For this report I calculated the estimated Vickers hardness, density and bulk modulus of 10 crystals that contain indium with PET-MAD-S 1.6, using UPET 0.3.1, and the results are collected in the table.

```
crystal        structure  estimated Vickers hardness (GPa)  density (g/cm³)  bulk modulus (GPa)
InSb         zinc blende                              3.23            5.616               44.46
Ga4In4Sb7As           Pm                              3.68            5.547               45.98
Ga2In2Sb3P           R3m                              3.60            5.335               47.34
GaInSbAs             R3m                              4.22            5.494               51.49
In4SbAs3           P-43m                              3.41            5.581               51.61
Al3InSb2AsP         Pmm2                              4.59            4.244               57.65
InP          zinc blende                              4.51            4.706               64.46
GaInAsN               Cm                              6.01            5.982               88.09
InAlN2              P3m1                             12.62            5.476              170.49
InAlN2             P-4m2                             13.57            5.520              173.56
```

I found the highest estimated Vickers hardness for InAlN2 (P-4m2), at 13.57 GPa, while the lowest belongs to InSb, at 3.23 GPa. Crystals with a higher estimated Vickers hardness mostly have a higher bulk modulus as well, though this is a tendency and not a strict rule.

I noticed at least one case that does not fit. With 3.68 GPa, the estimated Vickers hardness of Ga4In4Sb7As is higher than the 3.41 GPa of In4SbAs3, but the bulk modulus of Ga4In4Sb7As is lower, at 45.98 GPa against 51.61 GPa. The 3 crystals that contain nitrogen have a mean estimated Vickers hardness of 10.73 GPa, while the others have a mean of 3.89 GPa.